Calculated values: quasiparticle mass enhancement, maximum lasting d-shell moment and maximum instantaneous d-shell moment of crystals of two elements

Below are 10 crystals of two elements with their quasiparticle mass enhancement, maximum lasting d-shell moment and maximum instantaneous d-shell moment. The values come from calculations with PBEsol+DMFT, run in w2dynamics. The structures were relaxed with PBEsol before these calculations. The DMFT results are for the paramagnetic state at 600 K. The mean atomic mass is not a calculated result. It follows from the formula.

| crystal | structure | mass enhancement | max. lasting moment of a d shell (μB) | mean atomic mass (u) | max. instantaneous moment of a d shell (μB) |
|---|---|---|---|---|---|
| Fe3Sn | P6_3/mmc | 4.316 | 1.65 | 72 | 2.2 |
| CoNi2 | CdI2 type | 2.292 | 0.94 | 59 | 1.7 |
| TiFe3 | Cu3Au type | 2.211 | 0.89 | 54 | 2.0 |
| VS2 | rutile | 1.406 | 0.40 | 38 | 1.8 |
| Fe2Se3 | R-3c | 1.450 | 0.35 | 70 | 1.7 |
| TiPd | P2_1/m | 1.258 | 0.29 | 77 | 1.7 |
| GaCo | CsCl type | 1.494 | 0.20 | 64 | 1.4 |
| Nb3Ge | Pm-3n | 1.121 | 0.15 | 88 | 1.7 |
| VC | Cmcm | 1.169 | 0.08 | 31 | 1.7 |
| NiH3 | R-3c | 1.147 | 0.03 | 15 | 1.0 |

The quasiparticle mass enhancement ranges from 1.121 for Nb3Ge to 4.316 for Fe3Sn. In general, the larger the maximum lasting d-shell moment, the larger the quasiparticle mass enhancement. Compare VS2 and GaCo. The maximum lasting d-shell moment is larger for VS2 (0.40 μB) than for GaCo (0.20 μB). The quasiparticle mass enhancement is smaller for VS2 (1.406) than for GaCo (1.494). The table can be split by whether the crystals contain iron. The 3 that do have a mean quasiparticle mass enhancement of 2.659. The others have a mean of 1.412.